For 7 crystals of two elements, the electronic permittivity, static permittivity and elastic constant C44 were computed at the r2SCAN level with the unnamed plane-wave code. The values are given in the table.

```
crystal             electronic relative permittivity  static relative permittivity  C44 (GPa)
Hf3N4 (I-43d)                                 10.076                          40.9         54
AlP (wurtzite)                                 7.378                           9.6         41
MgTe (zinc blende)                             4.956                           7.3         19
La2O3 (P-3m1)                                  4.450                          26.1         64
Si3N4 (I-43d)                                  4.374                           8.9        231
Lu2O3 (P-3m1)                                  4.227                          19.6         91
Ga2O3 (R-3c)                                   4.005                          14.1         88
```

The calculations placed Si3N4 at the top of the range in elastic constant C44, with 231 GPa, and MgTe at the bottom, with 19 GPa. The data showed a general tendency for the elastic constant C44 to be lower where the electronic permittivity was higher. One deviation concerned Hf3N4 and MgTe. Although Hf3N4 had the higher electronic permittivity, with 10.076 against 4.956, its elastic constant C44 (54 GPa) was higher than that of MgTe (19 GPa).